### Computed distance to the site's neighbours and maximum gap near the Fermi level across zinc-doped crystals

Calculations with r2SCAN+rVV10 in the unnamed code gave the distance to the site's neighbours and maximum gap near the Fermi level shown here. The set covers 11 zinc-doped crystals.

| crystal | crystal structure | defect | mean distance to neighbours (Å) | max. gap near the Fermi level (eV) |
|---|---|---|---|---|
| InSe | R3m | Zn-doped, cell of 28 atoms | 2.794 | 0.28 |
| Al2Os | I4/mmm | Zn-doped, −1.6% biaxial strain in the (001) plane, cell of 48 atoms | 2.787 | 0.46 |
| CdTe | P3_121 | Zn-doped, cell of 24 atoms | 2.697 | 0.66 |
| BaSi2 | Pnma | Zn-doped, cell of 48 atoms | 2.713 | 0.76 |
| Ga3InN4 | P6_3mc | Zn-doped, cell of 32 atoms | 2.009 | 1.36 |
| Al3InAs3P | Pm | Zn-doped, cell of 32 atoms | 2.428 | 1.52 |
| AlIn3P4 | P-42m | Zn-doped, −2.4% biaxial strain in the (001) plane, cell of 32 atoms | 2.365 | 1.67 |
| SrTiO3 | I4/mcm | Zn-doped, cell of 40 atoms | 2.003 | 1.83 |
| LiTaO3 | R3c | Zn-doped, cell of 40 atoms | 2.056 | 2.71 |
| ScAlGaInO6 | R3 | Zn-doped, cell of 40 atoms | 2.060 | 3.46 |
| CaF2 | fluorite | Zn-doped, cell of 24 atoms | 2.266 | 7.03 |

The distance to the site's neighbours is largest for Zn-doped InSe and smallest for Zn-doped SrTiO3. The two values are 2.794 Å and 2.003 Å. A larger distance to the site's neighbours usually goes with a smaller maximum gap near the Fermi level in this table. Not all pairs follow the trend. Zn-doped CaF2 has a larger distance to the site's neighbours than Zn-doped Ga3InN4 (2.266 Å vs. 2.009 Å). Its maximum gap near the Fermi level is larger, though: 7.03 eV vs. 1.36 eV. One more exception concerns Zn-doped ScAlGaInO6 and Zn-doped SrTiO3. The distance to the site's neighbours is 2.060 Å for Zn-doped ScAlGaInO6 and 2.003 Å for Zn-doped SrTiO3, so it is larger for Zn-doped ScAlGaInO6. The maximum gap near the Fermi level is 3.46 eV for Zn-doped ScAlGaInO6 and 1.83 eV for Zn-doped SrTiO3. So Zn-doped ScAlGaInO6 has the larger maximum gap near the Fermi level here as well. Mean distance to the site's neighbours: 2.040 Å for the 3 crystals that contain oxygen, 2.507 Å for the others.